Listed below are 7 crystals that contain manganese together with their density of states near the Fermi level, maximum atomic spin moment and maximum atomic orbital moment, as calculated with LDA+SOC in VASP. Before these calculations, all structures were relaxed with r2SCAN. It should be kept in mind that the mean atomic mass follows from the formula alone and is not a computed result.

<table>
<tr><th>crystal</th><th>DOS within 0.2 eV of the Fermi level (states/eV per atom)</th><th>max. spin moment of an atom (μB)</th><th>max. orbital moment of an atom (μB)</th><th>mean atomic mass (u)</th></tr>
<tr><td>Mn6AlNi (Pm-3)</td><td>1.94</td><td>2.3</td><td>0.049</td><td>52</td></tr>
<tr><td>Mn2SiGe (P2_1)</td><td>0.88</td><td>1.1</td><td>0.029</td><td>53</td></tr>
<tr><td>MnAu3 (Cu3Au type)</td><td>0.74</td><td>3.9</td><td>0.026</td><td>161</td></tr>
<tr><td>MnPt3 (Cu3Au type)</td><td>0.92</td><td>3.6</td><td>0.025</td><td>160</td></tr>
<tr><td>MnCu3 (Cu3Au type)</td><td>0.88</td><td>3.4</td><td>0.024</td><td>61</td></tr>
<tr><td>Mn2N (P-31m)</td><td>0.99</td><td>1.8</td><td>0.009</td><td>41</td></tr>
<tr><td>MnAg3 (Cu3Au type)</td><td>0.83</td><td>3.9</td><td>0.007</td><td>95</td></tr>
</table>

As a rule, crystals with a higher mean atomic mass also tend to have a larger maximum atomic spin moment, though the tendency is not strict. One exception is Mn2SiGe: its mean atomic mass of 53 u is higher than that of Mn6AlNi (52 u), but its maximum atomic spin moment, 1.1 μB, is smaller than the 2.3 μB of Mn6AlNi.